**Table of minimum direct gap and density for crystals that contain gallium**

For 12 crystals that contain gallium, minimum direct gap and density were computed at the r2SCAN level with the unnamed code, as listed below. The mean atomic mass is derived from the composition alone, not from the calculations.

| crystal | structure | minimum direct gap (eV) | density (g/cm³) | mean atomic mass (u) |
|---|---|---|---|---|
| ScAlGa6N8 | C2/m | 1.524 | 6.562 | 37.65 |
| Ga2HgS4 | P-42m | 1.713 | 4.861 | 66.90 |
| Sc3GaIn2N6 | R3 | 2.012 | 5.070 | 43.19 |
| Li3Al2GaO6 | C2/m | 6.412 | 4.024 | 20.04 |
| ScAl2Ga3N6 | P3m1 | 3.117 | 4.702 | 32.68 |
| Ga2O3 | C2/m | 3.052 | 5.926 | 37.49 |
| LaScGa2O6 | I-42m | 3.608 | 6.346 | 41.93 |
| AlGa4Sb3AsP | Cm | 0.834 | 5.012 | 77.71 |
| Ca2Ga2O5 | Ima2 | 3.002 | 4.578 | 33.29 |
| Al2GaAs3 | P3m1 | 1.602 | 4.222 | 58.08 |
| AlGa2InSb4 | R3m | 0.234 | 5.220 | 96.04 |
| Ga3Ru | P4_2/mnm | 0.917 | 7.339 | 77.56 |

Where the minimum direct gap is larger, the mean atomic mass is usually lower. LaScGa2O6 and Ca2Ga2O5 go against this: LaScGa2O6 has the larger minimum direct gap (3.608 eV against 3.002 eV), yet its mean atomic mass is higher, 41.93 u against 33.29 u. For the remaining entries the mean minimum direct gap is 1.494 eV, against 4.018 eV for the 4 that contain oxygen. The minimum direct gap is largest for Li3Al2GaO6 at 6.412 eV and smallest for AlGa2InSb4 at 0.234 eV.